## A table of outward shift of the neighbours and maximum shift of a host atom for silicon vacancies in crystals that contain germanium

GPAW 26.7.0 calculations at the PBEsol level supplied the outward shift of the neighbours and maximum shift of a host atom of the 12 silicon vacancies in crystals that contain germanium collected here.

```
crystal      crystal structure                                                                                defect  mean outward shift of neighbours (Å)  max. shift of a host atom (Å)
Si9Ge                      R3m                                            Si vacancy (site 7 of 9), cell of 39 atoms                                  −0.6                          1.919
SiGe                     I-4m2  Si vacancy (next to 4 Si), −0.8% biaxial strain in the (001) plane, cell of 29 atoms                                  −0.5                          0.480
SiGe7                    P-43m                                                          Si vacancy, cell of 31 atoms                                  −0.4                          0.411
Si2Ge                     P3m1                                            Si vacancy (site 6 of 8), cell of 35 atoms                                  −0.4                          0.719
Si6Ge7Sn                    R3                                            Si vacancy (site 1 of 2), cell of 27 atoms                                  −0.3                          0.580
SiGe3                     P3m1                                            Si vacancy (site 2 of 3), cell of 47 atoms                                  −0.3                          0.641
Si5Ge7                    P3m1                                            Si vacancy (site 4 of 5), cell of 47 atoms                                  −0.3                          0.434
SiGeO4                  C222_1                                                          Si vacancy, cell of 23 atoms                                  −0.3                          0.607
Si11Ge                      Cm                                          Si vacancy (site 11 of 11), cell of 35 atoms                                  −0.2                          0.304
Si4Ge                      R3m                                            Si vacancy (site 1 of 8), cell of 39 atoms                                  −0.2                          0.533
Si4Ge3Sn2C3               P3m1                                            Si vacancy (site 2 of 4), cell of 35 atoms                                   0.0                          0.458
Si2GeC                    P3m1                                            Si vacancy (site 3 of 6), cell of 35 atoms                                   0.1                          1.912
```

No other crystal in the table reaches the maximum shift of a host atom of the Si vacancy in Si9Ge, 1.919 Å, and none falls below that of the Si vacancy in Si11Ge, 0.304 Å. Knowing the outward shift of the neighbours of a crystal here says little about its maximum shift of a host atom.